Results for crystals of space group R3m: shear modulus, minimum optical phonon frequency and elastic constant C33

We calculated shear modulus, minimum optical phonon frequency and elastic constant C33 for 11 crystals of space group R3m. The method was PET-MAD-S 1.6 and the program was UPET 0.3.1. The results are collected in the table below.

\begin{tabular}{lrrr}
\hline
crystal & shear modulus (GPa) & min. optical phonon at Γ (cm⁻¹) & C33 (GPa) \\
\hline
GeSn5C4 & 53.99 & 40.47 & 215.2 \\
Ag4PbP10 & 24.99 & 40.43 & 130.0 \\
AlGa5InSb7 & 26.53 & 24.61 & 95.4 \\
LaCuNCl & 11.47 & 91.65 & 135.2 \\
Ga4InAs3P2 & 39.11 & 42.20 & 138.0 \\
In4SbAs2P & 24.58 & 33.50 & 102.3 \\
Mg2SnPb2S5 & 34.12 & 35.54 & 109.5 \\
CuAgSn & 24.83 & 65.98 & 149.3 \\
ZnCd4Te5 & 13.45 & 18.18 & 69.9 \\
VWCS & 70.05 & 174.68 & 325.0 \\
Al4AsP3 & 45.39 & 71.10 & 156.7 \\
\hline
\end{tabular}

The shear modulus is highest for VWCS (70.05 GPa) and lowest for LaCuNCl (11.47 GPa). For most crystals here, the elastic constant C33 and the shear modulus change in the same direction. A higher elastic constant C33 usually comes with a higher shear modulus. Not every pair fits. Compare LaCuNCl (elastic constant C33 135.2 GPa, shear modulus 11.47 GPa) with AlGa5InSb7 (elastic constant C33 95.4 GPa, shear modulus 26.53 GPa). The elastic constant C33 is higher for LaCuNCl, and yet the shear modulus is lower.